## Transverse speed of sound and formation energy for a set of crystals that contain tin

We report here the transverse speed of sound and formation energy of 9 crystals that contain tin. Each value comes from an r2SCAN calculation run in GPAW.

| crystal | structure | transverse speed of sound (km/s) | formation energy (eV/atom) |
|---|---|---|---|
| YSn3 | Cu3Au type | 1.65 | -0.407 |
| SnTe | rock salt | 2.21 | -0.255 |
| CaSn3Se4 | Pm-3m | 2.35 | -0.885 |
| GeSn | P3m1 | 2.37 | 0.093 |
| GeSn | Pmma | 2.47 | 0.069 |
| CdSnP2 | I-42d | 2.58 | -0.186 |
| GeSnS2 | P4/mmm | 2.73 | -0.243 |
| SiSn | P-6m2 | 3.05 | 0.127 |
| Si3Sn | P3m1 | 3.82 | 0.151 |

There is a general tendency for the formation energy to be higher in crystals whose transverse speed of sound is higher. An exception is found in GeSnS2 and GeSn (P3m1). The transverse speed of sound is 2.73 km/s for GeSnS2 and 2.37 km/s for GeSn (P3m1), so GeSnS2 has the higher transverse speed of sound, while its formation energy, -0.243 eV/atom, is lower than that of GeSn (P3m1), 0.093 eV/atom.

Among these crystals, Si3Sn has the highest transverse speed of sound (3.82 km/s), while YSn3 has the lowest (1.65 km/s). The transverse speed of sound is almost equal for CaSn3Se4 (2.35 km/s) and GeSn (P3m1) (2.37 km/s), whereas the formation energy is -0.885 eV/atom for the former and 0.093 eV/atom for the latter.